### Crystals of space group Pmm2: calculated Debye temperature and effective electron mass

This table collects the calculated Debye temperature and effective electron mass of 9 crystals of space group Pmm2. VASP 6.6.1 serves for all calculations, which use LDA.

```
crystal     elastic Debye temperature (K)  electron mass (mₑ)
YSc2InN4                           670.21                0.25
BaSrTiSnO6                         557.05                0.61
BaSrZrTiO6                         552.70                0.58
BaSrHfTiO6                         533.55                0.60
Al4AsP3                            489.63                0.30
MgZn2CdO4                          360.06                0.17
Al6Sb2As3P                         356.75                0.38
Cd4Te2SeS                          178.51                0.05
Cd4Te3S                            175.19                0.05
```

The Debye temperature and the effective electron mass follow a common trend: where the Debye temperature is higher, the effective electron mass is usually larger too. YSc2InN4 and BaSrHfTiO6 illustrate a departure: the Debye temperature is 670.21 K for YSc2InN4 and 533.55 K for BaSrHfTiO6, but the effective electron mass of YSc2InN4 (0.25 mₑ) is smaller than that of BaSrHfTiO6 (0.60 mₑ). Averaged over the 3 crystals that contain barium, the effective electron mass is 0.60 mₑ. The other crystals give a mean of 0.20 mₑ.

These calculations do not show whether all of these crystals can be made, and some of them exist only on paper.